Calculated values, PET-OMat-S in UPET: mean nearest-neighbour distance and Young's modulus for 19 crystals that contain selenium, one row per crystal. A caveat: calculations of this kind don't show which of these crystals can be made, and a few exist only in theory.

| crystal | mean nearest-neighbour distance (Å) | Young's modulus (GPa) |
|---|---|---|
| Be3HgSe2S2 (R3m) | 2.206 | 89.61 |
| Al2Se2S (Imm2) | 2.299 | 41.18 |
| LiPSe2 (Cc) | 2.390 | 34.79 |
| Zn2SeS (R3m) | 2.391 | 78.40 |
| InCuSeS (C2) | 2.418 | 53.25 |
| Ti4AlCuSe8 (F-43m) | 2.430 | 80.79 |
| Pd5Pt3Se8 (P1) | 2.462 | 72.67 |
| Ag2As2Te2SeS3 (Cm) | 2.463 | 14.17 |
| ZnWSe4 (Pnc2) | 2.496 | 65.38 |
| Zn2CdSe3 (P6_3mc) | 2.516 | 56.69 |
| Cd3CoSe3S (Amm2) | 2.521 | 46.41 |
| ZnCd2HgSe2S2 (Pm) | 2.525 | 48.14 |
| Cd3TeSeS (Cm) | 2.645 | 40.68 |
| NaLi4Ag3Se4 (P-43m) | 2.720 | 34.22 |
| ZnSnSe2 (R-3m) | 2.804 | 43.97 |
| MnCdTeSe (P3m1) | 2.832 | 22.20 |
| Ca3SeS2 (P-3m1) | 2.889 | 88.59 |
| CaMgTeSe (R3m) | 2.914 | 65.90 |
| MgPb3Se4 (Pm-3m) | 3.045 | 65.95 |

The mean nearest-neighbour distance does not follow the Young's modulus in any obvious way here. The Young's modulus runs from 14.17 GPa for Ag2As2Te2SeS3 up to 89.61 GPa for Be3HgSe2S2. For ZnWSe4 and MgPb3Se4 the Young's modulus is almost the same (65.38 GPa, 65.95 GPa). The mean nearest-neighbour distance is not: 2.496 Å for ZnWSe4, 3.045 Å for MgPb3Se4. The 4 crystals that contain tellurium have a mean Young's modulus of 35.74 GPa, the others one of 60.00 GPa.